## Change in volume per atom, substitution energy and distance to the site's neighbours, calculated for zirconium-doped crystals that contain oxygen

We calculated change in volume per atom, substitution energy and distance to the site's neighbours for 9 zirconium-doped crystals that contain oxygen with PBE, running Quantum ESPRESSO 7.5. The values follow.

| crystal | crystal structure | defect | change in volume (%) | substitution energy (eV) | mean distance to neighbours (Å) |
|---|---|---|---|---|---|
| Al3InO6 | R3 | Zr-doped, cell of 40 atoms | 3.0 | 1.0 | 2.11 |
| Ba2SrTi3O9 | P4mm | Zr-doped, cell of 30 atoms | 2.4 | −0.9 | 2.09 |
| LaYAl2O6 | R32 | Zr-doped, cell of 40 atoms | −0.2 | 3.4 | 2.20 |
| YTaO4 | P2/c | Zr-doped, cell of 24 atoms | −2.1 | 2.5 | 2.29 |
| LaNbO4 | I4_1/a | Zr-doped, cell of 24 atoms | −7.4 | 2.5 | 2.27 |
| LaY2ScO6 | R3 | Zr-doped, cell of 30 atoms | −1.4 | 1.6 | 2.18 |
| Hf2SiGeO8 | I-4 | Zr-doped, cell of 24 atoms | 0.3 | 0.3 | 2.23 |
| Al2O3 | C2/m | Zr-doped, cell of 30 atoms | 3.2 | 2.4 | 2.05 |
| PbTiO3 | P4mm | Zr-doped, cell of 30 atoms | 1.5 | −0.6 | 1.93 |

As a rule, though not in every case, the crystals with a larger distance to the site's neighbours have a smaller change in volume per atom. Zr-doped Al3InO6 and Zr-doped PbTiO3 go against this tendency. The distance to the site's neighbours of Zr-doped Al3InO6 is 2.11 Å and that of Zr-doped PbTiO3 is 1.93 Å, but the change in volume per atom of Zr-doped Al3InO6, 3.0 %, is larger than that of Zr-doped PbTiO3, 1.5 %. The tendency likewise fails for Zr-doped Hf2SiGeO8 against Zr-doped LaY2ScO6: a larger distance to the site's neighbours (2.23 Å against 2.18 Å) goes with a larger change in volume per atom (0.3 % against −1.4 %). The change in volume per atom is largest for Zr-doped Al2O3 and smallest for Zr-doped LaNbO4.

Neutral defects only. Their energies are for atoms exchanged with the pure elements.